The table lists the density of states near the Fermi level and maximum atomic spin moment of 11 crystals that contain nickel, calculated at the PBEsol level with GPAW 26.7.0. The geometries used here were obtained from an earlier relaxation with PBE.

```
crystal	structure	DOS within 0.2 eV of the Fermi level (states/eV per atom)	max. spin moment of an atom (μB)
Fe3Ni2Pt	P4/mmm	0.71	2.71
FeNiPdPt	Pmmm	0.85	3.14
NiPt	R-3m	1.56	0.82
BeNiO2	P3m1	0.22	1.51
MnCoNi3Pd3	P-4m2	1.11	3.67
Fe3NiPdPt	Pmm2	0.61	2.90
FeNi	P4/mmm	0.65	2.61
Fe3Co2Ni	P4/mmm	1.06	2.78
FeNi	C2/m	0.87	2.60
Co2NiIr	P3m1	1.33	1.77
Mn2CoNi	P2/m	1.56	1.95
```

The present results reveal no clear association between density of states near the Fermi level and maximum atomic spin moment. Averaged over the 4 crystals that contain cobalt, the density of states near the Fermi level is 1.27 states/eV per atom. The other crystals average 0.78 states/eV per atom.